Density of states near the Fermi level and work function of films with (10-10) faces

The table contains 13 films with (10-10) faces. For each crystal it shows the density of states near the Fermi level and work function, calculated with LDA in SIESTA 5.4.2. The crystal structures were relaxed beforehand with a different method, PBE.

| crystal | crystal structure | film | DOS within 0.2 eV of the Fermi level (states/eV per atom) | work function (eV) |
|---|---|---|---|---|
| FeNi(10-10) | R-3m | 3.6 Å | 1.24 | 4.63 |
| TiNbC2(10-10) | R-3m | 5.4 Å | 0.62 | 3.99 |
| MnZnTe2(10-10) | P-3m1 | 7.1 Å | 0.50 | 5.04 |
| TiNb2CN2(10-10) | P-3m1 | 5.4 Å | 0.53 | 3.97 |
| ZrNb2N3(10-10) | – | 8 Å, Zr at the surface | 0.43 | 3.03 |
| FeTe(10-10) | NiAs type | 7.1 Å | 1.47 | 4.70 |
| BaCu(10-10) | P6_3/mmc | 3.9 Å | 0.72 | 1.67 |
| Mg5Au(10-10) | R32 | 4.6 Å | 0.50 | 3.03 |
| SrCu4As2(10-10) | R-3m | 3.6 Å | 0.29 | 3.76 |
| ZrAlNi(10-10) | P-62m | 6.0 Å | 0.93 | 3.41 |
| GaSe(10-10) | NiAs type | 6.5 Å | 0.35 | 5.02 |
| YMgTl(10-10) | P-62m | 6.5 Å | 1.10 | 2.92 |
| CuPt(10-10) | R-3m | 6.3 Å | 0.81 | 5.34 |

Among these crystals, the work function ranges from 1.67 eV for BaCu(10-10) to 5.34 eV for CuPt(10-10). In this table, the work function and the density of states near the Fermi level show no clear relation.